**Crystals of space group C2/m that contain oxygen: density and band gap**

The table below lists the density and band gap of 11 crystals of space group C2/m that contain oxygen. I calculated all values with optB88-vdW in SIESTA.

```
crystal     density (g/cm³)  band gap (eV)
ZrHfO4                  6.4            4.0
LaYO3                   6.0            3.9
Sr2HfSnO6               6.8            3.6
HfSnO4                  6.9            2.8
TiO2                    3.7            2.7
Zr2TiSiO8               4.8            1.5
AlIn2Cu3O6              5.8            0.5
CdSnO3                  6.5            0.5
LiCuO2                  4.4            0.2
HfW3O8                 10.2            0.0
TaNbV2O8                6.3            0.0
```

I find no clear connection between band gap and density among these crystals.